## Table of densities of states near the Fermi level for crystals of four elements

Calculations with PBEsol in Quantum ESPRESSO give the densities of states near the Fermi level listed below for 10 crystals of four elements. Unlike the other columns, the mean atomic mass is not calculated but taken from the formula.

| crystal | DOS within 0.2 eV of the Fermi level (states/eV per atom) | mean atomic mass (u) |
|---|---|---|
| SrSn2PbSe6 (P4/mmm) | 0.42 | 100.61 |
| Ta2CrCN2 (P-6m2) | 0.45 | 75.65 |
| AlWAsC (P3m1) | 0.54 | 74.44 |
| LiAl2AgPd4 (R-3m) | 0.39 | 74.31 |
| BaFe2AsP (I4mm) | 0.57 | 70.98 |
| CdGeAs4P2 (P-6m2) | 0.42 | 68.33 |
| ZrHfVN3 (I4mm) | 0.51 | 60.45 |
| BaLaCo2O6 (P4/mmm) | 0.80 | 49.01 |
| HfTi3C3N (R3m) | 0.18 | 46.52 |
| Ti2NbC2N (I4mm) | 0.35 | 37.78 |

The density of states near the Fermi level and the mean atomic mass show no clear relation in this table. The 4 crystals that contain nitrogen have a mean density of states near the Fermi level of 0.37 states/eV per atom, while the others have a mean of 0.52 states/eV per atom.